The table below lists the formation energy and lattice parameter a of 9 crystals of space group Pc that contain oxygen, calculated with PBE in VASP. The mean atomic mass requires no calculation. It is obtained from the formula of each crystal.

```
crystal	formation energy (eV/atom)	a (Å)	mean atomic mass (u)
HfNbO4	-3.00	5.103	56
TiVO4	-2.68	5.493	27
ZrTiO4	-3.24	5.000	34
Sc3InO6	-2.99	5.422	35
HfVO4	-2.91	4.913	49
ScIn3O6	-2.01	5.536	49
ZrHfO4	-3.51	5.166	56
ZrWN2O2	-1.70	5.082	56
WSnO5	-1.79	3.804	55
```

For the crystals considered here, the formation energy and the lattice parameter a vary largely independently of each other. Among these crystals, the formation energy is highest for ZrWN2O2 (-1.70 eV/atom) and lowest for ZrHfO4 (-3.51 eV/atom).